**Tin-doped crystals: distance to the site's neighbours and change in volume per atom**

Listed here are distance to the site's neighbours and change in volume per atom for 12 tin-doped crystals. They were obtained from calculations with UPET at the PET-OMat-S+D3(BJ) level.

| crystal | crystal structure | defect | mean distance to neighbours (Å) | change in volume (%) |
|---|---|---|---|---|
| MgAlInO4 | R3m | Sn-doped, cell of 28 atoms | 2.0720 | 4.454 |
| MgTe | wurtzite | Sn-doped, cell of 48 atoms | 3.0753 | 1.133 |
| SbBr3 | R-3 | Sn-doped, cell of 32 atoms | 2.9401 | 0.684 |
| InSe | P-6m2 | Sn-doped, +1.5% biaxial strain in the (0001) plane, cell of 32 atoms | 2.7306 | 0.253 |
| BiTe | P-3m1 | Sn-doped, cell of 36 atoms | 2.9973 | −0.720 |
| BiBr3 | C2/m | Sn-doped, cell of 32 atoms | 2.8229 | −0.955 |
| Co4Si3Ge | R3 | Sn-doped, cell of 32 atoms | 2.6266 | 2.016 |
| Na3VO4 | I-42m | Sn-doped, cell of 32 atoms | 1.9711 | 2.859 |
| SiS2 | P2_1/c | Sn-doped, cell of 36 atoms | 2.4091 | 2.414 |
| Ga2InAs3 | P3m1 | Sn-doped, cell of 36 atoms | 2.6890 | 1.165 |
| BAs | zinc blende | Sn-doped, cell of 32 atoms | 2.2086 | 1.920 |
| CsRbSiAs2 | Ima2 | Sn-doped, cell of 30 atoms | 2.6198 | 2.296 |

At the upper end of the change in volume per atom range is Sn-doped MgAlInO4 with 4.454 %. At the lower end is Sn-doped BiBr3 with −0.955 %. A larger change in volume per atom mostly goes with a smaller distance to the site's neighbours in this set. Sn-doped MgTe and Sn-doped BiBr3 do not follow this tendency. Sn-doped MgTe has the larger change in volume per atom (1.133 % against −0.955 %), but its distance to the site's neighbours (3.0753 Å) is larger than that of Sn-doped BiBr3 (2.8229 Å).